## Young's modulus, Poisson's ratio and transverse speed of sound of crystals that contain yttrium

For this report, 13 crystals that contain yttrium were studied. Their Young's modulus, Poisson's ratio and transverse speed of sound, as calculated with MACE-MPA-0 in MACE, are shown in the table.

```
crystal      structure  Young's modulus (GPa)  Poisson's ratio  transverse speed of sound (km/s)
SmY          NiAs type                     63             0.24                              2.05
Y2TaNbO8          Pnc2                    140             0.35                              2.91
YSb          rock salt                     88             0.25                              2.47
Y3ScB8          P6/mmm                    330             0.17                              5.41
Y2CuAgO4         P-3m1                     87             0.36                              2.48
YSc2BiO6         P-6m2                    147             0.32                              3.16
YScIn2N4         I-4m2                    235             0.27                              3.73
NaYBiI          P4/mmm                     46             0.29                              1.78
YScB4             Immm                    354             0.18                              5.78
YAl2       cubic Laves                    131             0.19                              3.77
Y2AlGa2N5         R-3m                    172             0.34                              3.26
YTl3        Cu3Au type                     57             0.30                              1.42
YBiTeO2           I4mm                     82             0.32                              2.03
```

As a rough trend, the Young's modulus is higher for crystals whose transverse speed of sound is higher. An exception is YAl2: its transverse speed of sound is higher than that of YSc2BiO6 (3.77 km/s against 3.16 km/s), yet its Young's modulus is lower (131 GPa against 147 GPa).